Calculated lattice parameter a and lattice parameter b for crystals of space group P-1 that contain oxygen

Below are the lattice parameter a and lattice parameter b of 12 crystals of space group P-1 that contain oxygen. The calculations used PBEsol as implemented in GPAW.

```
crystal,a (Å),b (Å)
V2O5,4.2759,6.5439
HfTiGe2O8,4.5703,5.4254
ZrHfSn2O8,4.8001,5.7692
TiSnSe4O12,4.8018,6.7304
SrV2P4O14,4.8209,7.1456
Zr2HfSnO8,4.8254,5.7999
SrCaMg2O8,5.0357,5.1601
Na4SiO4,5.5873,5.5889
Na4TeO5,5.7027,5.7349
Na4TiO4,5.7402,5.7541
Ba2LaRuO6,5.9812,5.9825
Ag4TeO5,6.0329,6.2511
```

The lattice parameter a ranges from 4.2759 Å for V2O5 to 6.0329 Å for Ag4TeO5. The lattice parameter b does not follow the lattice parameter a in any clear way here. The 3 crystals that contain sodium have a mean lattice parameter a of 5.6767 Å, the others a mean of 5.0160 Å. With a lattice parameter a of 4.8001 Å for ZrHfSn2O8 and 4.8209 Å for SrV2P4O14, the two are close, yet their lattice parameters b differ: 5.7692 Å against 7.1456 Å.